### The band gap, effective hole mass and density of crystals that contain fluorine

The table below lists the band gap, effective hole mass and density of 7 crystals that contain fluorine, all calculated with vdW-DF-C09 in SIESTA 5.4.2.

| crystal | structure | band gap (eV) | hole mass (mₑ) | density (g/cm³) |
|---|---|---|---|---|
| HfI2F2 | Cmmm | 1.231 | 0.720 | 5.1 |
| CdF2 | fluorite | 2.895 | 2.708 | 6.3 |
| CsKMg2F6 | Fm-3m | 6.696 | 1.176 | 4.0 |
| Cs2IF | P4/mbm | 3.405 | 0.704 | 4.6 |
| Cs2BrF | P4/mbm | 4.365 | 0.969 | 4.7 |
| MgF2 | rutile | 6.843 | 3.040 | 3.1 |
| Cs2ClF | P4/mbm | 5.163 | 1.216 | 4.5 |

Crystals with a higher density tend to have a smaller band gap, though not in every case. Compare CdF2 with HfI2F2. CdF2 has a higher density, 6.3 g/cm³ against 5.1 g/cm³, and still its band gap, at 2.895 eV, is larger than that of HfI2F2, at 1.231 eV. CdF2 has the highest density in the table, at 6.3 g/cm³, and MgF2 the lowest, at 3.1 g/cm³. Moving one element down its group gives Cs2ClF 4.5 g/cm³, Cs2BrF 4.7 g/cm³, Cs2IF 4.6 g/cm³. The density neither rises nor falls all the way.